Table of band gaps for crystals of space group I-42m that contain sulfur

We calculated the band gaps of 13 crystals of space group I-42m that contain sulfur with LDA. The calculations were run in GPAW. The results are in the table. The crystal structures were relaxed with r2SCAN before these calculations. Unlike the other columns, the mean atomic mass is not calculated. It is taken from the formula.

| crystal | band gap (eV) | mean atomic mass (u) |
|---|---|---|
| BeAg2GeS4 | 0.587 | 53.20 |
| ZnAu2SiS4 | 0.190 | 76.96 |
| Cu3BiS4 | 0.000 | 65.98 |
| Cu2HgSbS4 | 0.000 | 72.21 |
| Li3PS4 | 2.706 | 22.50 |
| KMg2InS4 | 2.071 | 41.35 |
| GaInAu2S4 | 0.000 | 88.34 |
| Cu2HgGeS4 | 0.000 | 66.07 |
| Ag3PS4 | 0.777 | 60.35 |
| BeAg2SnS4 | 0.260 | 58.96 |
| Cu2HgSnS4 | 0.000 | 71.83 |
| BeAg2PbS4 | 0.000 | 70.02 |
| LiMg2InS4 | 2.480 | 37.33 |

In the series BeAg2GeS4 0.587 eV, BeAg2SnS4 0.260 eV, BeAg2PbS4 0.000 eV, one element moves down its group. The band gap goes down every time. There is a trend in the table. Crystals with a larger band gap tend to have a lower mean atomic mass. ZnAu2SiS4 does not fit the trend when compared with Cu3BiS4. It has the larger band gap of the two (0.190 eV and 0.000 eV). However, its mean atomic mass is higher (76.96 u and 65.98 u). The 3 crystals that contain indium have a mean band gap of 1.517 eV. For the rest, the mean is 0.452 eV.